Using CP2K with rev-vdW-DF2, the minimum direct gap and mean nearest-neighbour distance were calculated for 9 crystals of space group R3m, and the results are collected in the table below.

<table>
<tr><th>crystal</th><th>minimum direct gap (eV)</th><th>mean nearest-neighbour distance (Å)</th></tr>
<tr><td>Zn2Cd2Te3Se</td><td>0.31</td><td>2.66</td></tr>
<tr><td>GeBi2Te4</td><td>0.38</td><td>3.07</td></tr>
<tr><td>Bi2Te2S</td><td>0.40</td><td>3.02</td></tr>
<tr><td>GeSnTe2</td><td>0.60</td><td>3.00</td></tr>
<tr><td>ZnSnS2</td><td>0.97</td><td>2.46</td></tr>
<tr><td>GaBP2</td><td>1.17</td><td>2.08</td></tr>
<tr><td>WMoSe2S2</td><td>1.46</td><td>2.46</td></tr>
<tr><td>AlBP2</td><td>1.52</td><td>2.09</td></tr>
<tr><td>CuCSN</td><td>2.33</td><td>1.48</td></tr>
</table>

As a rough trend, the mean nearest-neighbour distance is smaller for crystals whose minimum direct gap is larger. An exception is Bi2Te2S: its minimum direct gap is larger than that of Zn2Cd2Te3Se (0.40 eV against 0.31 eV), yet its mean nearest-neighbour distance is larger (3.02 Å against 2.66 Å). A mean minimum direct gap of 0.42 eV is found for the 4 crystals that contain tellurium, while the other crystals have a mean of 1.49 eV.